### Bismuth-doped crystals, calculated distance to the site's neighbours and substitution energy

Listed are 13 bismuth-doped crystals with their distance to the site's neighbours and substitution energy, all computed at the r2SCAN level in the unnamed plane-wave code.

| crystal | crystal structure | defect | mean distance to neighbours (Å) | substitution energy (eV) |
|---|---|---|---|---|
| GeSn2Se5S | – | Bi-doped, sheet, cell of 27 atoms | 2.80 | 1.14 |
| In2S3 | R-3c | Bi-doped, cell of 30 atoms | 2.94 | 2.91 |
| HgZnTe2 | I-42d | Bi-doped, cell of 32 atoms | 2.76 | 1.58 |
| TaW7N8 | Pm | Bi-doped, cell of 32 atoms | 2.85 | -0.39 |
| K2GeSnSb2 | P3m1 | Bi-doped, cell of 48 atoms | 2.95 | 0.68 |
| Si | Ia-3 | Bi-doped, cell of 64 atoms | 2.68 | 1.55 |
| Sr3Ti2O7 | I4/mmm | Bi-doped, cell of 48 atoms | 2.15 | 9.24 |
| Ge2SnO6 | C2 | Bi-doped, cell of 36 atoms | 2.11 | 2.57 |
| TaNb2C3 | Immm | Bi-doped, +2% biaxial strain in the (001) plane, cell of 30 atoms | 2.35 | 7.47 |
| Ag2HgSnTe2Se2 | Fmm2 | Bi-doped, cell of 32 atoms | 2.89 | 0.51 |
| ScTaO4 | P2/c | Bi-doped, cell of 24 atoms | 2.10 | 8.19 |
| MgZnCd2Te4 | Amm2 | Bi-doped, cell of 32 atoms | 2.82 | 2.31 |
| ZrHfTi2N4 | C2/m | Bi-doped, cell of 32 atoms | 2.36 | 8.40 |

A larger distance to the site's neighbours tends to go with a lower substitution energy. The tendency fails for Bi-doped In2S3 compared with Bi-doped GeSn2Se5S: distance to the site's neighbours 2.94 Å against 2.80 Å, yet substitution energy 2.91 eV against 1.14 eV, so its substitution energy is higher despite its larger distance to the site's neighbours. Bi-doped K2GeSnSb2 has the largest distance to the site's neighbours in the table (2.95 Å), Bi-doped ScTaO4 the smallest distance to the site's neighbours (2.10 Å).